**Germanium-doped crystals and their calculated substitution energy, change in volume per atom and density of states near the Fermi level**

All values of substitution energy, change in volume per atom and density of states near the Fermi level in the table refer to 14 germanium-doped crystals and were computed with the unnamed plane-wave code at the PBEsol level.

```
crystal	crystal structure	defect	substitution energy (eV)	change in volume (%)	DOS within 0.4 eV of the Fermi level (states/eV per atom)
La2Al3In	Pmm2	Ge-doped, cell of 24 atoms	-0.458	3.7	0.64
NiSi	Pnma	Ge-doped, cell of 32 atoms	0.523	0.7	0.27
PdPt3Si4	Pm	Ge-doped, cell of 32 atoms	0.453	0.6	0.25
NiPt3Si4	Pm	Ge-doped, cell of 32 atoms	0.538	0.6	0.28
Cr3Si	Pm-3n	Ge-doped, cell of 32 atoms	0.911	0.5	0.68
ThTc2Si2	I4/mmm	Ge-doped, +1.6% biaxial strain in the (001) plane, cell of 25 atoms	0.521	0.5	0.87
HfTiW2Si4	Pm	Ge-doped, cell of 32 atoms	0.591	0.5	0.56
W2Mo3Si3	Ibam	Ge-doped, cell of 32 atoms	1.049	0.5	0.59
HfTi3Si8	C222	Ge-doped, cell of 36 atoms	0.265	0.5	0.36
ZrHfSi2	P2_1/m	Ge-doped, cell of 32 atoms	0.325	0.4	0.29
Ta2NbAl12W	Pmmm	Ge-doped, cell of 32 atoms	0.637	0.2	0.24
Hf5Si3	P6_3/mcm	Ge-doped, cell of 48 atoms	0.145	0.2	0.48
SrGa2Au2	Cmme	Ge-doped, cell of 30 atoms	0.111	0.0	0.42
TiAlCu2	Heusler	Ge-doped, cell of 32 atoms	0.691	0.0	0.49
```

The substitution energy ranges from -0.458 eV for Ge-doped La2Al3In to 1.049 eV for Ge-doped W2Mo3Si3. Within this table, the density of states near the Fermi level and the substitution energy show no clear relation to each other. The 3 crystals that contain tungsten have a mean substitution energy of 0.759 eV, while the remaining ones average 0.366 eV.